Crystals that contain oxygen: calculated band gap, mean nearest-neighbour distance and density

Here I report calculated band gap, mean nearest-neighbour distance and density for 8 crystals that contain oxygen. All values come from LDA calculations carried out in SIESTA 5.4.2.

| crystal | band gap (eV) | mean nearest-neighbour distance (Å) | density (g/cm³) |
|---|---|---|---|
| SrPbO2 (P4mm) | 1.21 | 2.36 | 8.117 |
| BaRuO3 (cubic perovskite) | 0.00 | 2.14 | 7.715 |
| HfMoO5 (Pm) | 0.00 | 1.88 | 6.468 |
| Ba2ZrTiO6 (Amm2) | 2.63 | 2.11 | 6.266 |
| Sr2AlSbO6 (Fm-3m) | 2.03 | 2.06 | 6.059 |
| SbPO4 (Cmmm) | 0.00 | 1.80 | 5.538 |
| CaSeO4 (I4_1/a) | 2.75 | 1.81 | 4.293 |
| LiNbO3 (P4mm) | 1.59 | 1.93 | 4.058 |

In terms of mean nearest-neighbour distance, SrPbO2 (2.36 Å) and SbPO4 (1.80 Å) mark the two ends of the set. In general, the density is higher where the mean nearest-neighbour distance is larger, although the trend is not strict. An exception: Sr2AlSbO6 has a larger mean nearest-neighbour distance than HfMoO5 (2.06 Å against 1.88 Å), yet its density of 6.059 g/cm³ is lower than the 6.468 g/cm³ of HfMoO5.